Degree of spin polarisation near the Fermi level, density and maximum atomic spin moment of elemental crystals

The table below lists the degree of spin polarisation near the Fermi level, density and maximum atomic spin moment of 6 elemental crystals, all calculated with r2SCAN in GPAW 26.7.0.

| crystal | degree of spin polarisation (%) | density (g/cm³) | max. spin moment of an atom (μB) |
|---|---|---|---|
| Fe (bcc) | 66 | 7.808 | 2.8 |
| Mn (bcc) | 78 | 8.349 | 1.2 |
| Co (bcc) | 72 | 8.867 | 2.0 |
| Co (fcc) | 61 | 8.956 | 2.0 |
| Ni (hcp) | 82 | 9.210 | 0.8 |
| Ni (bcc) | 73 | 9.300 | 0.7 |

Fe gave the largest maximum atomic spin moment of all the crystals listed (2.8 μB), and Ni (bcc) gave the smallest maximum atomic spin moment (0.7 μB). The maximum atomic spin moment and the density mostly ran in opposite directions: crystals with a larger maximum atomic spin moment generally showed a lower density. Comparing Co (fcc) with Mn went against the tendency: the maximum atomic spin moment of Co (fcc) was larger (2.0 μB against 1.2 μB), yet its density was higher (8.956 g/cm³ against 8.349 g/cm³).